### Results for crystals of three elements: minimum direct gap, elastic constant C33, elastic constant C44 and bulk modulus

Calculations with PBEsol in the unnamed code give the minimum direct gap, elastic constant C33, elastic constant C44 and bulk modulus for each of the 8 crystals of three elements in the table.

```
crystal            minimum direct gap (eV)  C33 (GPa)  C44 (GPa)  bulk modulus (GPa)
Ga3InN4 (P3m1)                         0.7        348         71              169.62
LiAlO2 (R-3m)                          6.5        257         65              147.50
LaAgO2 (R-3m)                          3.0        195          9              101.74
MgTiSe3 (R-3)                          0.6         99         26               63.95
Mg2TeSe (R3m)                          1.7         67         11               40.69
Li2HCl (R-3m)                          3.9         66         23               32.98
Mg2Cd3Te5 (I-4m2)                      1.3         49         18               39.06
NaMgBi (P4/nmm)                        0.2         46         10               25.49
```

The elastic constant C33 mostly follows the bulk modulus: crystals with a higher bulk modulus generally show a higher elastic constant C33. Not every pair follows the tendency. Mg2Cd3Te5 has the higher bulk modulus (39.06 GPa, compared with 32.98 GPa for Li2HCl), yet its elastic constant C33 is lower (49 GPa, compared with 66 GPa). Averaged over the 4 crystals that contain magnesium, the elastic constant C33 comes to 65 GPa, compared with 216 GPa for the rest.